## Results for crystals of space group I4mm that contain oxygen: density, band gap and mean nearest-neighbour distance

For 13 crystals of space group I4mm that contain oxygen I calculated the density, band gap and mean nearest-neighbour distance with PBE, using VASP, and the following table sets out the results. Unlike the other values, the mean atomic mass follows from the chemical formula and not from the calculations.

| crystal | mean atomic mass (u) | density (g/cm³) | band gap (eV) | mean nearest-neighbour distance (Å) |
|---|---|---|---|---|
| YTlPdO4 | 66.2 | 8.165 | 0.0 | 2.17 |
| Ag6PbO5 | 77.9 | 7.780 | 0.0 | 2.24 |
| NaLaIrO4 | 59.7 | 7.289 | 0.0 | 2.09 |
| Ba3SrTa2In2O12 | 64.2 | 7.227 | 0.8 | 2.19 |
| Mg2ZnHgO4 | 47.3 | 6.656 | 0.0 | 2.07 |
| LaYMnO4 | 49.5 | 6.278 | 0.0 | 2.08 |
| CdSnO2 | 65.8 | 5.794 | 0.6 | 2.20 |
| LaYMgO4 | 45.2 | 5.753 | 2.8 | 2.08 |
| CaLaInO4 | 51.1 | 5.568 | 2.9 | 2.14 |
| BaSrCa2Nb4O12 | 43.4 | 5.353 | 0.0 | 2.16 |
| Sr3TiMoO7 | 43.2 | 5.330 | 0.0 | 2.13 |
| KLi2AuO2 | 47.0 | 5.232 | 2.7 | 2.12 |
| Mo2TeSO12 | 34.0 | 3.630 | 1.1 | 1.71 |

On the whole, crystals with a larger mean nearest-neighbour distance also have a higher mean atomic mass, though the rule is not strict. Not every pair fits. For BaSrCa2Nb4O12 and NaLaIrO4 the mean nearest-neighbour distance is 2.16 Å and 2.09 Å, the mean atomic mass 43.4 u and 59.7 u, so BaSrCa2Nb4O12 has the lower mean atomic mass in spite of its larger mean nearest-neighbour distance.